# Films that contain antimony: band gap, mean nearest-neighbour distance, surface energy and ionisation energy

The table below lists the band gap, mean nearest-neighbour distance, surface energy and ionisation energy of 15 films that contain antimony, calculated at the PBEsol level with the unnamed plane-wave code.

| crystal | crystal structure | film | band gap (eV) | mean nearest-neighbour distance (Å) | surface energy (J/m²) | ionisation energy (eV) |
|---|---|---|---|---|---|---|
| AlIn2SbP2(100) | Imm2 | 6.3 Å | 0.161 | 2.51 | 0.66 | 4.94 |
| KSbO3(10-11) | R-3 | 9.1 Å | 2.517 | 2.09 | 0.65 | 4.73 |
| Al2GaBSb2As2(010) | Cm | 10.0 Å | 0.635 | 2.31 | 0.63 | 5.07 |
| Al3In3SbAs3P2(10-10) | P31m | 12.4 Å | 1.079 | 2.46 | 0.59 | 5.11 |
| AlGaSbP(11-20) | R3m | 8.3 Å | 0.863 | 2.43 | 0.55 | 5.03 |
| AlInSbAs(11-20) | P3m1 | 6.5 Å | 0.694 | 2.54 | 0.55 | 5.10 |
| In5Sb2P3(11-20) | R3m | 8.7 Å | 1.001 | 2.61 | 0.47 | 4.92 |
| GaInSb2(11-20) | R3m | 11.2 Å | 0.483 | 2.68 | 0.46 | 4.54 |
| In2SbAs(11-20) | R3m | 11.1 Å | 0.445 | 2.67 | 0.45 | 4.68 |
| GaSb(11-20) | wurtzite | 4.3 Å | 1.252 | 2.60 | 0.44 | 5.10 |
| GaIn4Sb3As2(010) | Cm | 8.9 Å | 0.815 | 2.64 | 0.43 | 4.68 |
| AlGaIn2Sb4(11-20) | P3m1 | 8.9 Å | 0.980 | 2.70 | 0.41 | 4.87 |
| AlGaIn3Sb5(11-20) | R3m | 4.5 Å | 1.112 | 2.70 | 0.40 | 4.89 |
| GaIn4Sb5(11-20) | R3m | 4.6 Å | 1.031 | 2.73 | 0.38 | 4.83 |
| AgSbSe(010) | Pnma | 6.4 Å | 0.610 | 2.54 | 0.25 | 4.91 |

For band gap, the extremes are KSbO3(10-11) at 2.517 eV and AlIn2SbP2(100) at 0.161 eV, the former being the largest and the latter the smallest in the table. The band gap and the ionisation energy do not appear to be related in any consistent way here.